Results for crystals that contain gold, elastic constant C44, elastic constant C12 and formation energy

This log entry collects the elastic constant C44, elastic constant C12 and formation energy of 13 crystals that contain gold, calculated at the PET-OMat-S level in UPET 0.3.1.

| crystal | C44 (GPa) | C12 (GPa) | formation energy (eV/atom) |
|---|---|---|---|
| CuAuSn2 (P-31m) | 35 | 45.9 | -0.1222 |
| AgAuSn2 (P3m1) | 20 | 61.7 | -0.1035 |
| NiAuSnSb (P3m1) | 34 | 67.7 | -0.2146 |
| AuPb (NiAs type) | 16 | 68.4 | -0.0914 |
| MgAu (CsCl type) | 48 | 68.5 | -0.6151 |
| InAuPdSb (P3m1) | 28 | 70.6 | -0.3160 |
| Ag3Au3Sn2 (R-3m) | 3 | 73.6 | -0.0489 |
| CdAu2Sn (F-43m) | 2 | 83.1 | 0.0018 |
| InAu2PdSn (P3m1) | 14 | 103.9 | -0.2187 |
| AgAu3Pd (P3m1) | 3 | 116.8 | 0.0896 |
| AlAu5 (P-62m) | 10 | 125.9 | -0.1637 |
| TiAu (CsCl type) | 57 | 127.9 | -0.3515 |
| AlNiCuAu (F-43m) | 72 | 155.6 | -0.2338 |

Looking down the formation energy column, the values run from -0.6151 eV/atom for MgAu to 0.0896 eV/atom for AgAu3Pd. As a rule, though with exceptions, the elastic constant C44 is lower in crystals whose formation energy is higher. Not every pair follows the tendency. The formation energy of CuAuSn2 is higher than that of InAu2PdSn (-0.1222 eV/atom versus -0.2187 eV/atom), while its elastic constant C44 of 35 GPa is higher than the 14 GPa of InAu2PdSn.